### Crystals of four elements compared by effective electron mass and minimum direct gap

Calculated values of effective electron mass and minimum direct gap for 15 crystals of four elements are collected in the table. The calculations used MS2 in VASP 6.6.1. All structures come from an earlier relaxation with PBE, a different method. The mean atomic mass needs no calculation of the crystal, since the formula fixes it. Not all of these crystals are known to exist outside calculations. Results of this kind do not show which ones can be made.

| crystal | structure | electron mass (mₑ) | minimum direct gap (eV) | mean atomic mass (u) |
|---|---|---|---|---|
| BaSrHf2O6 | Imm2 | 0.592 | 4.048 | 67.79 |
| MgZnCd2Te4 | Cm | 0.115 | 1.337 | 103.11 |
| Li2TaNbO6 | R-3 | 0.615 | 3.056 | 38.37 |
| MgZn2CdO4 | Amm2 | 0.181 | 0.762 | 41.43 |
| Ge5Te2SeS2 | I4mm | 0.213 | 0.558 | 76.14 |
| TiSnPb2O6 | Amm2 | 0.383 | 2.154 | 67.70 |
| Tl2CdSnTe4 | I-42m | 0.191 | 0.704 | 143.78 |
| TaNbAl2O8 | C2/m | 0.894 | 1.765 | 37.98 |
| ZnHgSiTe4 | I-4 | 0.146 | 1.303 | 114.92 |
| La2LuYO6 | Pm | 1.270 | 4.294 | 63.77 |
| LiMg6GaO8 | P4/mmm | 0.422 | 3.155 | 21.91 |
| Ta2NbVO10 | Amm2 | 1.216 | 2.099 | 47.55 |
| HfTiPb2O6 | Pmm2 | 0.315 | 2.618 | 73.68 |
| TiGe2SnO6 | P4/mmm | 0.291 | 1.897 | 40.78 |
| La2YAlO6 | Pm | 0.545 | 3.614 | 48.97 |

A tendency is clear: where the minimum direct gap is larger, the effective electron mass is mostly larger too. Compare MgZnCd2Te4 with Ge5Te2SeS2: MgZnCd2Te4 has the larger minimum direct gap, 1.337 eV against 0.558 eV, and still its effective electron mass (0.115 mₑ) is smaller than that of Ge5Te2SeS2 (0.213 mₑ). The 4 crystals that contain tellurium have a mean minimum direct gap of 0.976 eV, the others one of 2.678 eV.